Calculations with TPSS in VASP 6.6.1 provide the maximum atomic spin moment and maximum gap near the Fermi level of the 13 point defects in crystals that contain oxygen compiled below. The crystal structures had been relaxed beforehand with PBEsol.

| crystal | crystal structure | defect | max. spin moment of an atom (μB) | max. gap near the Fermi level (eV) |
|---|---|---|---|---|
| TiMnO3 | R3c | Ag-doped, cell of 40 atoms | 4.21 | 0.7 |
| Sr2MnO4 | I4/mmm | O interstitial, cell of 29 atoms | 2.52 | 0.6 |
| YScTa2O8 | P2 | W-doped, cell of 24 atoms | 0.74 | 3.2 |
| ZrHfSi2O8 | I-4m2 | Si vacancy (site 1 of 2), cell of 35 atoms | 0.72 | 3.7 |
| MgZn2O3 | P3m1 | Cu-doped, cell of 36 atoms | 0.59 | 0.6 |
| ZrHf3O8 | P2/m | Hf vacancy (site 1 of 2), cell of 23 atoms | 0.58 | 3.2 |
| SiGeSn2O8 | Cmm2 | Sn vacancy (site 1 of 2), cell of 23 atoms | 0.48 | 1.5 |
| Si3GeO8 | P-4 | Ga-doped, cell of 24 atoms | 0.38 | 4.4 |
| LuPO4 | I4_1/amd | Lu vacancy, cell of 35 atoms | 0.33 | 5.9 |
| Al3InO6 | R3 | Pb-doped, cell of 40 atoms | 0.24 | 1.8 |
| KBe2BO3F2 | R32 | H-doped, cell of 36 atoms | 0.21 | 5.0 |
| NaHO | P2_1/m | F interstitial, cell of 25 atoms | 0.16 | 4.0 |
| HfSiO4 | F-43m | Al-doped, cell of 24 atoms | 0.12 | 5.0 |

The smallest maximum atomic spin moment in the table is that of Al-doped HfSiO4 (0.12 μB), and the largest maximum atomic spin moment is that of Ag-doped TiMnO3 (4.21 μB). In most cases, the maximum atomic spin moment is smaller where the maximum gap near the Fermi level is larger. The tendency does not hold for the Si vacancy in ZrHfSi2O8 relative to the Sn vacancy in SiGeSn2O8: with 3.7 eV against 1.5 eV, the Si vacancy in ZrHfSi2O8 has the larger maximum gap near the Fermi level, but its maximum atomic spin moment of 0.72 μB is larger than that of the Sn vacancy in SiGeSn2O8, 0.48 μB. Likewise, the Lu vacancy in LuPO4 has a larger maximum gap near the Fermi level than the F interstitial in NaHO (5.9 eV and 4.0 eV, respectively), while the maximum atomic spin moment of the Lu vacancy in LuPO4 (0.33 μB) is larger than that of the F interstitial in NaHO (0.16 μB).